Calculated density, band gap and mean nearest-neighbour distance of crystals of three elements

This table collects calculated density, band gap and mean nearest-neighbour distance for 8 crystals of three elements, obtained with PBEsol in VASP.

| crystal | density (g/cm³) | band gap (eV) | mean nearest-neighbour distance (Å) |
|---|---|---|---|
| CsAgO (I4/mmm) | 5.4 | 1.416 | 2.338 |
| ZrAlFe4 (Pmma) | 7.4 | 0.000 | 2.463 |
| MgMnO3 (R-3) | 4.4 | 1.841 | 1.908 |
| InAlSb2 (Pmn2_1) | 5.0 | 0.441 | 2.701 |
| ZrTi2N3 (C2/c) | 6.2 | 0.000 | 2.122 |
| Al2GeO5 (Pnma) | 3.9 | 3.719 | 1.759 |
| TiCo8W3 (P-4m2) | 12.7 | 0.000 | 2.431 |
| MoSiC2 (P3m1) | 5.4 | 0.000 | 1.927 |

Most crystals with a higher density show a smaller band gap, although the pattern is not strict. Against this tendency, CsAgO combines a higher density than InAlSb2 (5.4 g/cm³ against 5.0 g/cm³) with a band gap that is larger (1.416 eV against 0.441 eV). For the 3 crystals that contain oxygen, the mean band gap comes to 2.325 eV. The remaining crystals average 0.088 eV.